In the table, 11 crystals that contain silicon appear with their Poisson's ratio and density. Each value was calculated with PET-MAD-S 1.6 in UPET.

```
crystal,Poisson's ratio,density (g/cm³)
Si4GeSnC2 (Pm),0.2458,4.2
Si9C (R3m),0.2465,2.4
VSiC2 (P3m1),0.2845,3.9
CdCu2SiSe4 (Aem2),0.3483,5.3
SiSnC (P3m1),0.2488,5.1
NbSi2C3 (P3m1),0.2671,4.4
BaNaLi4Si2 (Pmm2),0.2214,2.3
CdSiAs2 (I-42d),0.2739,5.0
Ti8Si7Ge (Fmmm),0.3279,4.6
SiGe4SnPb2 (Amm2),0.2961,6.2
WMoSiN (Pmm2),0.2957,10.5
```

In this set, the density ranged from 2.3 g/cm³ for BaNaLi4Si2 to 10.5 g/cm³ for WMoSiN. When the crystals were compared by Poisson's ratio and by density, a higher Poisson's ratio was mostly matched by a higher density. For VSiC2 compared with SiSnC, the tendency was reversed. The Poisson's ratio was 0.2845 against 0.2488, while the density was 3.9 g/cm³ against 5.1 g/cm³, so VSiC2 had the higher Poisson's ratio and still the lower density. A useful comparison was that of SiGe4SnPb2 with WMoSiN. Their Poisson's ratios of 0.2961 and 0.2957 were almost equal, while their densities of 6.2 g/cm³ and 10.5 g/cm³ were not.